This table holds calculated lattice parameters a for 10 crystals of space group P-6 that contain selenium. I ran the calculations in CP2K 2026.2 at the PBE level. I did not calculate the mean atomic mass. It follows directly from the formula of each crystal.

<table>
<tr><th>crystal</th><th>mean atomic mass (u)</th><th>a (Å)</th></tr>
<tr><td>MgHgPbSe3</td><td>111.50</td><td>7.2879</td></tr>
<tr><td>CdHgPbSe3</td><td>126.19</td><td>7.3277</td></tr>
<tr><td>CaHgPbSe3</td><td>114.13</td><td>7.5054</td></tr>
<tr><td>SrHgPbSe3</td><td>122.05</td><td>7.5700</td></tr>
<tr><td>BaHgPbSe3</td><td>130.34</td><td>7.6434</td></tr>
<tr><td>ZnW6SiSe6</td><td>119.31</td><td>8.3420</td></tr>
<tr><td>CdW6SiSe6</td><td>122.67</td><td>8.4598</td></tr>
<tr><td>CdW6SnSe6</td><td>129.14</td><td>8.8968</td></tr>
<tr><td>CdW6PbSe6</td><td>135.46</td><td>9.1111</td></tr>
<tr><td>LiY3TeSeS3</td><td>64.05</td><td>9.4106</td></tr>
</table>

The lattice parameter a ranges from 7.2879 Å for MgHgPbSe3 to 9.4106 Å for LiY3TeSeS3. There is no clear tendency linking the mean atomic mass with the lattice parameter a among these crystals. In the series MgHgPbSe3 7.2879 Å, CaHgPbSe3 7.5054 Å, SrHgPbSe3 7.5700 Å, BaHgPbSe3 7.6434 Å, only one element changes, and the lattice parameter a increases at every step. For the crystals that contain mercury, 5 in all, the lattice parameter a averages 7.4669 Å, while the others average 8.8441 Å.